This table holds calculated maximum zone-centre phonon frequency without LO shift and shear modulus for 8 crystals of space group Pm that contain arsenic. The calculations were done in UPET 0.3.1 at the PET-OMat-S level.

```
crystal     max. phonon at Γ, no LO shift (cm⁻¹)  shear modulus (GPa)
B4Sb2AsP                                  725.02                100.2
AlGaAsN                                   696.55                 43.6
AlIn7AsN7                                 602.23                 45.1
AlGa5As5P                                 390.59                 40.1
Cu3AgAs4S4                                359.40                 22.9
AlGa5As6                                  348.68                 38.8
Al2GaSb2As                                335.70                 30.9
In2AsP                                    302.91                 28.4
```

If one sorts the crystals by shear modulus, the maximum zone-centre phonon frequency without LO shift mostly increases along with it: a higher shear modulus tends to come with a higher maximum zone-centre phonon frequency without LO shift. Compare Al2GaSb2As with Cu3AgAs4S4. The shear modulus of Al2GaSb2As is higher (30.9 GPa against 22.9 GPa), while its maximum zone-centre phonon frequency without LO shift is lower (335.70 cm⁻¹ against 359.40 cm⁻¹), contrary to the tendency. The shear modulus ranges from 22.9 GPa for Cu3AgAs4S4 to 100.2 GPa for B4Sb2AsP.

Keep in mind that such calculations cannot tell us whether every one of these crystals can actually be made. Some are known only on paper.